# On the bulk modulus and volume per atom of crystals of space group R3m that contain tellurium

For 9 crystals of space group R3m that contain tellurium, the bulk modulus and volume per atom were calculated in VASP with PBE, and the table collects the results. The mean atomic mass needed no calculation beyond the formula.

```
crystal     mean atomic mass (u)  bulk modulus (GPa)  volume per atom (Å³)
LiInTe2                     94.2                  21                  33.8
Hg4Te3Se                   158.0                  36                  35.3
MgHgTeSe                   107.9                  37                  31.9
Hg2TeSe                    151.9                  37                  33.8
Cd2TeSe                    107.8                  39                  33.0
SrMgTeSe                    79.6                  43                  28.9
ZnCd3TeSe3                  95.9                  45                  29.7
In2TeC                      92.3                  45                  25.7
Zn2TeSe                     84.3                  49                  26.5
```

The bulk modulus ranged from 21 GPa for LiInTe2 to 49 GPa for Zn2TeSe. A higher bulk modulus tended to go with a smaller volume per atom. One exception was Hg4Te3Se: its bulk modulus was higher than that of LiInTe2 (36 GPa against 21 GPa), yet its volume per atom was larger (35.3 Å³ against 33.8 Å³). In the series Zn2TeSe 49 GPa, Cd2TeSe 39 GPa, Hg2TeSe 37 GPa, where one element moved down its group, the bulk modulus fell at each step.